# Computed values of minimum direct gap, ionisation energy and electron affinity for films that contain tellurium

For 6 films that contain tellurium, the minimum direct gap, ionisation energy and electron affinity were calculated with rev-vdW-DF2, using CP2K, and the results are collected in the following table. Before the values were computed, the structures were relaxed with PBE.

| crystal | crystal structure | film | minimum direct gap (eV) | ionisation energy (eV) | electron affinity (eV) |
|---|---|---|---|---|---|
| InAuTeSe(11-20) | R3m | 4.5 Å | 1.78 | 5.69 | 3.91 |
| Ge3TeSeS(010) | Cm | 10.0 Å | 0.76 | 5.17 | 4.43 |
| Cd3TeS2(11-20) | P-3m1 | 8.0 Å | 0.29 | 5.16 | 4.87 |
| ReMoTe2S2(110) | Imm2 | 10.2 Å | 0.32 | 4.73 | 4.53 |
| InTe(101) | I4/mcm | 8.3 Å | 0.84 | 4.59 | 4.07 |
| Rb2NiTe2(010) | Immm | 8.2 Å | 0.67 | 3.55 | 3.01 |

At one end of the range lies InAuTeSe(11-20), whose minimum direct gap of 1.78 eV is the largest in the table. At the other end lies Cd3TeS2(11-20), with 0.29 eV. On the whole, a larger minimum direct gap is accompanied by a smaller electron affinity, though some exceptions occur. Exceptions do occur. For InTe(101), a minimum direct gap of 0.84 eV is found together with an electron affinity of 4.07 eV, and for Rb2NiTe2(010), a minimum direct gap of 0.67 eV together with an electron affinity of 3.01 eV. Thus InTe(101) has the larger minimum direct gap, but its electron affinity is larger.